**Formation energy and mean nearest-neighbour distance for a set of crystals that contain tungsten**

The following table contains the formation energy and mean nearest-neighbour distance of 12 crystals that contain tungsten. All values are calculated, using PBEsol in VASP.

| crystal | structure | formation energy (eV/atom) | mean nearest-neighbour distance (Å) |
|---|---|---|---|
| TiNb2WO8 | Pmmm | −2.57 | 1.995 |
| TiIr2WO8 | Cmm2 | −1.77 | 1.928 |
| Zr2AlWN4 | Cm | −1.12 | 2.079 |
| Ti2W3CN4 | P3m1 | −0.95 | 2.138 |
| ZrTi2WC4 | R-3m | −0.68 | 2.182 |
| WS2 | Fd-3m | −0.52 | 2.413 |
| Ta2WMoSi8 | Cmm2 | −0.51 | 2.625 |
| Hf2NbWGe8 | Pmmm | −0.29 | 2.758 |
| NbReW | Cmmm | −0.07 | 2.706 |
| TiW3 | Ama2 | 0.05 | 2.572 |
| TaNbW4 | F-43m | 0.10 | 2.779 |
| CuW | CsCl type | 0.61 | 2.599 |

The largest mean nearest-neighbour distance in the table belongs to TaNbW4, at 2.779 Å. The smallest belongs to TiIr2WO8, at 1.928 Å. In most cases, a crystal with a larger mean nearest-neighbour distance also has a higher formation energy. Comparing Hf2NbWGe8 with CuW gives a counterexample. The mean nearest-neighbour distance is larger for Hf2NbWGe8 (2.758 Å against 2.599 Å), while the formation energy is lower (−0.29 eV/atom against 0.61 eV/atom). The same departure is seen for Ta2WMoSi8 relative to TiW3. Although Ta2WMoSi8 has the larger mean nearest-neighbour distance (2.625 Å against 2.572 Å for TiW3), its formation energy, −0.51 eV/atom, is lower than that of TiW3, which is 0.05 eV/atom.